### Change in volume per atom and distance to the site's neighbours of point defects in crystals that contain phosphorus

Below you'll find 8 point defects in crystals that contain phosphorus with their change in volume per atom and distance to the site's neighbours. These are calculated values. The method was rSCAN, run in GPAW 26.7.0.

| crystal | crystal structure | defect | change in volume (%) | mean distance to neighbours (Å) |
|---|---|---|---|---|
| BaPd2P2 | P4/mmm | 25% La | −3.70 | 3.4315 |
| Al3AsP2 | P3m1 | Ge-doped, cell of 24 atoms | 0.16 | 2.4175 |
| GaInAsP | P3m1 | Se-doped, cell of 32 atoms | 0.92 | 2.6565 |
| CoP3 | Im-3 | Ir-doped, cell of 32 atoms | 1.99 | 2.3197 |
| Mg3P2 | Pn-3m | 25% Se | 2.74 | 2.8114 |
| GaIn2BiP2 | P3m1 | 25% Se, −1% biaxial strain in the (0001) plane | 3.58 | 2.6940 |
| Ga4SbAsP2 | P3m1 | 25% Hg | 4.60 | 2.5575 |
| GaP | I-4m2 | 25% Sn, +2.4% biaxial strain in the (001) plane | 4.97 | 2.6019 |

Knowing the distance to the site's neighbours of a crystal here tells you little about its change in volume per atom.